Calculations with PBE+D3(BJ) in VASP give the maximum shift of a host atom and density of states near the Fermi level of 10 point defects in crystals that contain tellurium, collected in the table.

```
crystal,crystal structure,defect,max. shift of a host atom (Å),DOS within 0.4 eV of the Fermi level (states/eV per atom)
TaMoTe2S2,P-6m2,"Mo vacancy, cell of 23 atoms",0.067,0.84
TaMoTeS3,P3m1,"Mo vacancy, cell of 23 atoms",0.088,0.79
ZrTeSe,P-6m2,"Te-on-Se antisite, cell of 24 atoms",0.127,0.53
TiMoTeS3,P3m1,"Te-on-Mo antisite, cell of 24 atoms",0.292,0.49
HfTiTe2Se2,P3m1,"Se vacancy (next to 3 Hf), cell of 23 atoms",0.054,0.49
Cd2AuSbTe5,P3m1,"Te-on-Au antisite, cell of 36 atoms",0.198,0.42
ZrHfTe2Se2,Pm,"Zr vacancy, cell of 23 atoms",0.158,0.38
Pt3TeSe5,P3m1,"Se vacancy (site 4 of 5), cell of 35 atoms",0.235,0.31
PtTeS,P3m1,"Pt-on-S antisite, cell of 27 atoms",0.181,0.27
WTeS,P3m1,"Te interstitial, cell of 37 atoms",1.642,0.09
```

The maximum shift of a host atom spans from 0.054 Å for the Se vacancy in HfTiTe2Se2 to 1.642 Å for the Te interstitial in WTeS. A higher density of states near the Fermi level mostly goes with a smaller maximum shift of a host atom. Compared with the Pt-on-S antisite in PtTeS, the Te-on-Mo antisite in TiMoTeS3 has a higher density of states near the Fermi level, 0.49 states/eV per atom against 0.27 states/eV per atom, and nevertheless a larger maximum shift of a host atom, 0.292 Å against 0.181 Å.